Listed below are 8 crystals with the diamond structure together with their lattice parameter a and density. These quantities were computed at the LDA level, and VASP 6.6.1 was used for all calculations.

| crystal | a (Å) | density (g/cm³) |
|---|---|---|
| W | 5.72 | 13.02 |
| Au | 5.96 | 12.36 |
| Ta | 5.93 | 11.50 |
| Te | 7.00 | 4.93 |
| Pt | 5.65 | 14.37 |
| Y | 6.60 | 4.12 |
| Se | 6.17 | 4.46 |
| In | 6.47 | 5.63 |

On the whole, crystals with a higher density are found to have a smaller lattice parameter a. This tendency does not hold for Au and Ta. Although Au has the higher density of the two (12.36 g/cm³ against 11.50 g/cm³), its lattice parameter a, 5.96 Å, is larger than that of Ta, 5.93 Å. The smallest lattice parameter a is obtained for Pt, with 5.65 Å, and the largest for Te, with 7.00 Å.